### Volume per atom, minimum optical phonon frequency, elastic constant C33 and density for a set of crystals that contain gallium

In the table below, 10 crystals that contain gallium are listed together with their volume per atom, minimum optical phonon frequency, elastic constant C33 and density, which were calculated with PET-OMat-S using UPET 0.3.1.

```
crystal              volume per atom (Å³)  min. optical phonon at Γ (cm⁻¹)  C33 (GPa)  density (g/cm³)
Ga3AsN4 (P3m1)                     12.869                             48.9      155.2             5.49
Sc5GaN6 (P-6m2)                    13.276                            123.0      295.6             3.95
GaInN2 (P-4m2)                     13.813                            145.9      208.1             6.39
GaIn4N5 (R3m)                      15.237                             54.5      254.0             6.53
MnGa2Pt4Re (R-3m)                  15.435                             33.3      195.1            15.61
Ti2GaMo (P4/mmm)                   15.927                            161.5      191.3             6.81
AlGa6As4P3 (R3m)                   22.476                             36.3      140.6             4.42
GaAs (wurtzite)                    23.812                             52.4      132.6             5.04
Al4Ga4Sb5As3 (P3m1)                27.631                             25.0      111.7             4.58
GaAgHg2Te4 (I-42m)                 34.265                             24.3       44.8             6.60
```

As a rule, the crystals with the higher elastic constant C33 are those with the smaller volume per atom. An exception is found in GaIn4N5 and Ga3AsN4: GaIn4N5 has the higher elastic constant C33 of the two (254.0 GPa against 155.2 GPa), yet its volume per atom is larger than that of Ga3AsN4 (15.237 Å³ against 12.869 Å³). The lowest elastic constant C33 is obtained for GaAgHg2Te4, with 44.8 GPa, and the highest for Sc5GaN6, with 295.6 GPa. The 4 crystals that contain nitrogen have a mean elastic constant C33 of 228.2 GPa, the others one of 136.0 GPa.